Calculated values of band gap and mean nearest-neighbour distance: crystals that contain barium

This entry collects band gap and mean nearest-neighbour distance for 11 crystals that contain barium. The values come from rVV10 calculations carried out in the unnamed code.

```
crystal           structure  band gap (eV)  mean nearest-neighbour distance (Å)
BaI2                   R-3m          3.151                               3.4740
Ba2NbBiO6              Pmm2          1.437                               2.1488
Ba2TiSnO6            P4/mmm          1.680                               2.1920
BaMg2Ge2             I4/mmm          0.000                               2.9219
Ba2Bi2Te5             P-3m1          0.000                               3.2950
Ba2TiRuO6            P4/mmm          0.000                               2.1732
Ba2TaBiO6              Pmm2          1.893                               2.1520
BaAlSiH                P3m1          0.783                               2.1540
BaSnO3     cubic perovskite          0.336                               2.2681
BaSnTeSe2               R3m          0.000                               3.1692
Ba2ZrSnO6             Fm-3m          3.704                               2.2769
```

A similar mean nearest-neighbour distance does not guarantee a similar band gap: BaSnO3 and Ba2ZrSnO6 have a mean nearest-neighbour distance of 2.2681 Å and 2.2769 Å, but a band gap of 0.336 eV and 3.704 eV. In this table there is no clear relation between the mean nearest-neighbour distance and the band gap.